For 15 crystals of four elements, the shear moduli shown below come from calculations with rigid-ion Morse, run in LAMMPS. Of all the numbers in the table, only the mean atomic mass is fixed by the formula instead of calculated.

| crystal | structure | shear modulus (GPa) | mean atomic mass (u) |
|---|---|---|---|
| SrCoGe2O6 | C2/c | 39.20 | 39 |
| Li4Si3GeO10 | P1 | 39.55 | 19 |
| Mg4SiSnO8 | F-43m | 57.56 | 27 |
| Li2TiCoO4 | P-1 | 69.40 | 23 |
| MgSc4ZnO8 | F-43m | 72.80 | 28 |
| SrSc2ZrO6 | Pmc2_1 | 83.17 | 36 |
| MgZnAl4O8 | F-43m | 83.64 | 23 |
| BaCaSn2O6 | Amm2 | 86.61 | 51 |
| MgZnGe4O10 | Amm2 | 88.40 | 34 |
| Ba2CaTi3O9 | P-3m1 | 89.50 | 40 |
| MgZn3Ge2O8 | R-3m | 89.73 | 35 |
| Ba7CaSn8O24 | Pm-3m | 91.05 | 58 |
| Ba3SrSn4O12 | Im-3m | 91.47 | 58 |
| Sr2ZrSnO6 | Amm2 | 97.37 | 48 |
| Zr2TiSnO8 | Pmma | 115.30 | 40 |

- Where the shear modulus is higher, the mean atomic mass is mostly higher too.
- MgZnAl4O8 and SrCoGe2O6 go against this tendency. MgZnAl4O8 has the higher shear modulus (83.64 GPa against 39.20 GPa), yet its mean atomic mass is lower than that of SrCoGe2O6: 23 u compared with 39 u.
- On average, the shear modulus comes to 98.61 GPa for the 3 crystals that contain zirconium, and to 74.91 GPa for the rest.
- Zr2TiSnO8 tops the list for shear modulus with 115.30 GPa, while SrCoGe2O6 comes last with 39.20 GPa.
- Although SrCoGe2O6 and Li4Si3GeO10 share nearly the same shear modulus (39.20 GPa and 39.55 GPa), they differ clearly in mean atomic mass, with 39 u and 19 u.